### Crystals that contain bromine: Debye temperature, density and Young's modulus

This screening covers 18 crystals that contain bromine. For each crystal, the Debye temperature, density and Young's modulus were computed at the MACE-MPA-0+D3(BJ) level using MACE 0.3.16.

| crystal | structure | elastic Debye temperature (K) | density (g/cm³) | Young's modulus (GPa) |
|---|---|---|---|---|
| BaBrClO6 | Cc | 231 | 3.60 | 29.56 |
| Cs2Pb2BrCl5 | I4/mmm | 157 | 4.14 | 27.13 |
| K2PtIBr3 | Amm2 | 131 | 4.27 | 18.43 |
| Cs2Sn2I3Br3 | Pmmm | 139 | 4.31 | 23.97 |
| CsRbSnBr6 | F-43m | 127 | 4.34 | 16.96 |
| Cs2Pb2Br3Cl3 | Fmmm | 146 | 4.34 | 25.17 |
| Cs2ScCoBr6 | P-3m1 | 134 | 4.41 | 18.58 |
| K2PtI3Br | Amm2 | 125 | 4.47 | 18.15 |
| K2PtI2Br2 | Cmmm | 129 | 4.48 | 18.48 |
| Cs2Pb2Br5Cl | I4/mmm | 136 | 4.51 | 23.51 |
| SrHgPBr | Pmm2 | 180 | 5.43 | 40.14 |
| Y2BiSb3Br2O8 | I4mm | 350 | 6.65 | 121.11 |
| Cd2Bi2BrClO4 | Pm | 208 | 6.96 | 52.32 |
| YBiSbBrO4 | I4/mmm | 326 | 7.06 | 114.16 |
| CdBiBrO2 | P2_1/m | 198 | 7.17 | 49.44 |
| Y2Bi3SbBr2O8 | I4mm | 299 | 7.45 | 103.29 |
| Ac4BrCl3O4 | I4mm | 246 | 7.68 | 83.94 |
| Hf4As2BrClO4 | P1 | 291 | 9.07 | 116.95 |

- Of all crystals listed, Y2BiSb3Br2O8 has the highest Debye temperature (350 K). K2PtI3Br has the lowest Debye temperature (125 K).
- In this table, Young's modulus and Debye temperature mostly rise together. A few crystals may depart from this.
- CdBiBrO2 and BaBrClO6 run against this trend. CdBiBrO2 has the higher Young's modulus (49.44 GPa against 29.56 GPa). Yet its Debye temperature is lower, at 198 K against 231 K.
- 3 crystals in the table contain yttrium. Their mean Debye temperature is 325 K. The remaining crystals average 172 K.

These calculations say nothing about whether all the crystals can be made. A few of them exist only on paper.